**Computed longitudinal speed of sound, estimated Vickers hardness, transverse speed of sound and Poisson's ratio for crystals that contain gallium**

All values in the table were calculated with PBEsol using the unnamed code. They cover the longitudinal speed of sound, estimated Vickers hardness, transverse speed of sound and Poisson's ratio of 17 crystals that contain gallium.

| crystal | longitudinal speed of sound (km/s) | estimated Vickers hardness (GPa) | transverse speed of sound (km/s) | Poisson's ratio |
|---|---|---|---|---|
| AlGa4N5 (R3m) | 7.750 | 16.3 | 4.40 | 0.262 |
| Al2Ga4PN5 (C2) | 7.626 | 13.5 | 4.29 | 0.268 |
| Al2Ga3InN6 (P31m) | 7.580 | 15.1 | 4.26 | 0.269 |
| AlGa3PN3 (Cm) | 7.218 | 12.2 | 4.06 | 0.269 |
| Al2Ga4P3N3 (C222) | 7.064 | 10.4 | 3.99 | 0.265 |
| Ga3In2N5 (C2) | 6.427 | 12.1 | 3.49 | 0.291 |
| Al3GaIn2P6 (Cm) | 6.133 | 6.2 | 3.40 | 0.278 |
| Al2Ga2SbP3 (Amm2) | 5.841 | 6.3 | 3.32 | 0.261 |
| AlGa3As2P2 (Pm) | 5.666 | 7.0 | 3.27 | 0.251 |
| Al2Ga4As5P (C222) | 5.327 | 6.5 | 3.07 | 0.252 |
| Ga6Sb2AsP3 (Pm) | 4.997 | 6.3 | 2.90 | 0.245 |
| Al3GaInAs5 (R3m) | 5.116 | 5.6 | 2.88 | 0.269 |
| Ga6Sb3AsP2 (Pmm2) | 4.673 | 5.7 | 2.69 | 0.252 |
| GaIn2As2N (I-4m2) | 4.559 | 5.1 | 2.39 | 0.310 |
| GaIn3Sb2P2 (R3m) | 4.146 | 4.1 | 2.26 | 0.289 |
| Ga3In3Sb5As (Cm) | 3.817 | 3.8 | 2.11 | 0.279 |
| AlGaIn2Sb4 (R3m) | 3.832 | 3.6 | 2.10 | 0.284 |

The highest transverse speed of sound belongs to AlGa4N5 and the lowest transverse speed of sound to AlGaIn2Sb4. Across the table, longitudinal speed of sound and transverse speed of sound largely rise together. Al3GaInAs5 has a higher longitudinal speed of sound than Ga6Sb2AsP3, 5.116 km/s against 4.997 km/s, but a lower transverse speed of sound, 2.88 km/s against 2.90 km/s. This runs against the trend.